Calculations with PBEsol in the unnamed plane-wave code gave the substitution energy, change in volume per atom and distance to the site's neighbours listed here. The table holds 16 antimony-doped crystals that contain silicon.

| crystal | crystal structure | defect | substitution energy (eV) | change in volume (%) | mean distance to neighbours (Å) |
|---|---|---|---|---|---|
| Si3N4 | P6_3/m | Sb-doped, cell of 42 atoms | 6.811 | 2.8 | 2.04 |
| ZnSiN2 | Pna2_1 | Sb-doped, cell of 32 atoms | 6.239 | 4.1 | 2.06 |
| TiFe4Si3 | P4/mmm | Sb-doped, cell of 32 atoms | 3.401 | 2.8 | 2.46 |
| TiTa2Si2 | P4/mbm | Sb-doped, cell of 30 atoms | 2.673 | 2.2 | 2.71 |
| MgCu2SiS4 | Pmn2_1 | Sb-doped, cell of 32 atoms | 2.585 | 3.3 | 2.51 |
| ZnCu2SiS4 | Pmn2_1 | Sb-doped, cell of 32 atoms | 2.506 | 3.3 | 2.51 |
| Mo3Si5Ge | Fmm2 | Sb-doped, cell of 27 atoms | 2.256 | 2.7 | 2.71 |
| CdSiP2 | I-42d | Sb-doped, cell of 32 atoms | 2.117 | 2.9 | 2.57 |
| Co3PdSi3Ge | R3 | Sb-doped, cell of 32 atoms | 1.542 | 2.0 | 2.71 |
| WSiGe | C2/m | Sb-doped, cell of 36 atoms | 1.484 | 1.5 | 2.75 |
| Zr2Ti2Si3Ge | Pm | Sb-doped, cell of 32 atoms | 1.413 | 1.9 | 2.80 |
| SmMn2Si2 | I4/mmm | Sb-doped, cell of 25 atoms | 0.754 | 2.7 | 2.55 |
| LaRhSi3 | I4mm | Sb-doped, cell of 25 atoms | 0.646 | 2.6 | 2.74 |
| Ti2SiGe | P2/m | Sb-doped, +1.5% biaxial strain in the (001) plane, cell of 24 atoms | 0.611 | 1.6 | 2.89 |
| Si3Sn2 | R-3m | Sb-doped, cell of 30 atoms | 0.377 | 0.1 | 2.72 |
| Si2Ge3Sn5 | R3m | Sb-doped, cell of 30 atoms | 0.261 | 0.5 | 2.81 |

As a rule, a larger change in volume per atom comes with a smaller distance to the site's neighbours. The rule is not strict. Compare Sb-doped MgCu2SiS4 with Sb-doped Si3N4. Sb-doped MgCu2SiS4 has the larger change in volume per atom: 3.3 % against 2.8 %. Its distance to the site's neighbours is larger, though: 2.51 Å against 2.04 Å. Consider the 6 crystals that contain germanium. On average their change in volume per atom is 1.7 %. The remaining crystals average 2.7 %. The change in volume per atom ranges from 0.1 % for Sb-doped Si3Sn2 to 4.1 % for Sb-doped ZnSiN2. Two conventions apply. The defects are neutral, and atoms are exchanged with the pure elements.